Films with (100) faces, calculated density of states near the Fermi level and work function

For 9 films with (100) faces, the density of states near the Fermi level and work function were calculated with optB88-vdW using VASP. The results are given below. The calculations used structures previously relaxed with PBE.

```
crystal         crystal structure                    film  DOS within 0.2 eV of the Fermi level (states/eV per atom)  work function (eV)
VW(100)                      Cmmm                  10.8 Å                                                       1.43                 4.3
Ag3Sb(100)                   Pmmn                   9.8 Å                                                       0.22                 4.7
TiPdSi2(100)               Pmn2_1                   5.9 Å                                                       0.69                 4.8
Cu3Ag3Sb2(100)                  –  9 Å, Ag at the surface                                                       0.30                 4.6
Pt2SiGe(100)               Pmn2_1                   3.7 Å                                                       0.49                 5.1
PtSi(100)                    Pnma                  11.3 Å                                                       0.29                 5.2
Cu3Sb(100)                      –  9 Å, Cu at the surface                                                       0.25                 4.6
NiPdGe2(100)               Pmn2_1                  14.3 Å                                                       0.42                 4.8
Al5Co2(100)                  C2/m                   8.4 Å                                                       0.41                 4.5
```

Sorting by the work function does not bring the density of states near the Fermi level into any recognizable order. Crystals that contain antimony, 3 in number, average a density of states near the Fermi level of 0.26 states/eV per atom. The rest average 0.62 states/eV per atom.